This table gives calculated values of the gap between filled and empty levels and maximum atomic spin moment for 7 point defects in crystals that contain oxygen, with every calculation done in CP2K at the LDA level. The geometries were not relaxed as part of these calculations, but had been relaxed beforehand with r2SCAN.

```
crystal,crystal structure,defect,gap between filled and empty levels (eV),max. spin moment of an atom (μB)
ScAlGaInO6,R3,"Pb-doped, cell of 40 atoms",0.000,0.404
CaGe2O5,P-1,"In-doped, cell of 32 atoms",0.000,0.285
Al2O3,R-3,"Al vacancy (site 2 of 3), cell of 39 atoms",0.021,0.336
Al4GeO8,C2/m,"Al interstitial, cell of 27 atoms",0.138,0.538
BiVO4,I4_1/a,6.25% Cl,0.276,0.975
ScAl2GaO6,Imm2,"P-doped, cell of 40 atoms",0.297,0.621
AlBO3,R-3c,4.17% P,0.654,0.808
```

There is a tendency in the table for a larger maximum atomic spin moment to go together with a larger gap between filled and empty levels, even if not every crystal fits it. Not all crystals fit this pattern, as the case of Pb-doped ScAlGaInO6 and the Al vacancy in Al2O3 shows: the maximum atomic spin moment of Pb-doped ScAlGaInO6 is larger (0.404 μB against 0.336 μB), while its gap between filled and empty levels is smaller (0.000 eV against 0.021 eV).